Exercise: volume per atom and net spin moment per atom across crystals of space group P4_2nm

The table below lists the calculated volume per atom and net spin moment per atom of 11 crystals of space group P4_2nm, obtained with PBE+U in VASP. Mean atomic masses need no calculation of this kind, since they follow from the formula.

\begin{tabular}{lrrr}
\hline
crystal & volume per atom (Å³) & net moment per atom (μB) & mean atomic mass (u) \\
\hline
VAgF6 & 17.4 & 0.000 & 34 \\
VMnAuF6 & 14.7 & 0.778 & 46 \\
CoAgRhF6 & 13.8 & 0.333 & 43 \\
NiAgRhF6 & 13.6 & 0.222 & 43 \\
CrCuAgF6 & 13.4 & 0.222 & 37 \\
NaCrCoF6 & 12.6 & 0.667 & 28 \\
NaNiRhF6 & 12.6 & 0.222 & 33 \\
CoNiF6 & 11.7 & 0.375 & 29 \\
VCoBiO6 & 11.6 & 0.556 & 46 \\
MnCrBiO6 & 11.5 & 0.000 & 46 \\
LiNi2F6 & 10.9 & 0.556 & 26 \\
\hline
\end{tabular}

No clear connection between mean atomic mass and net spin moment per atom can be read from these values.